We calculate the Poisson's ratio, elastic constant C11, longitudinal speed of sound and transverse speed of sound of 8 crystals of two elements with BLYP in SIESTA, and the following table reports the results.

| crystal | structure | Poisson's ratio | C11 (GPa) | longitudinal speed of sound (km/s) | transverse speed of sound (km/s) |
|---|---|---|---|---|---|
| WO3 | P6/mmm | 0.24 | 362.54 | 7.17 | 4.203 |
| LiMg | CsCl type | 0.22 | 36.23 | 6.32 | 3.806 |
| WO3 | P4/nmm | 0.25 | 317.73 | 6.12 | 3.514 |
| CoRu | NiAs type | 0.29 | 376.11 | 5.98 | 3.226 |
| AlNi | CsCl type | 0.32 | 175.26 | 6.24 | 3.209 |
| VIr | P4/mmm | 0.32 | 413.38 | 5.18 | 2.660 |
| NiSi | P2_13 | 0.42 | 162.87 | 5.58 | 2.056 |
| YAu | CsCl type | 0.34 | 118.57 | 3.51 | 1.713 |

Across the table, the elastic constant C11 and the transverse speed of sound vary without a recognizable pattern.